### Calculated distance to the site's neighbours, density of states near the Fermi level and change in volume per atom of point defects in crystals that contain antimony

The table below gives the distance to the site's neighbours, density of states near the Fermi level and change in volume per atom of 9 point defects in crystals that contain antimony, as calculated with HSE06 in the unnamed code.

| crystal | crystal structure | defect | mean distance to neighbours (Å) | DOS within 0.4 eV of the Fermi level (states/eV per atom) | change in volume (%) |
|---|---|---|---|---|---|
| Cu3SbS4 | I-42m | Bi-doped, cell of 32 atoms | 2.511 | 0.088 | 0.93 |
| AuSnSb | P2_13 | Ge-doped, cell of 24 atoms | 2.665 | 0.328 | −1.10 |
| ZrHfSbAs | P6_3mc | Ta-doped, cell of 32 atoms | 2.760 | 0.231 | −0.83 |
| Ti2SbP | P6_3/mmc | Sn-doped, cell of 32 atoms | 2.826 | 0.380 | 0.11 |
| Cu3SbSe4 | I-42m | 16.7% Pb | 2.900 | 0.244 | 9.82 |
| Sb | R-3m | 1.85% Au | 2.972 | 0.194 | −1.73 |
| CuSn2Sb3 | Cc | Bi-doped, cell of 36 atoms | 2.987 | 0.117 | 0.93 |
| In7Sb2As5 | C2/m | Sn-doped, cell of 28 atoms | 3.042 | 0.422 | 0.17 |
| InSb | Cmcm | 16.7% Ga | 3.184 | 0.300 | −2.12 |

Within this set of crystals, the change in volume per atom shows no evident dependence on the density of states near the Fermi level.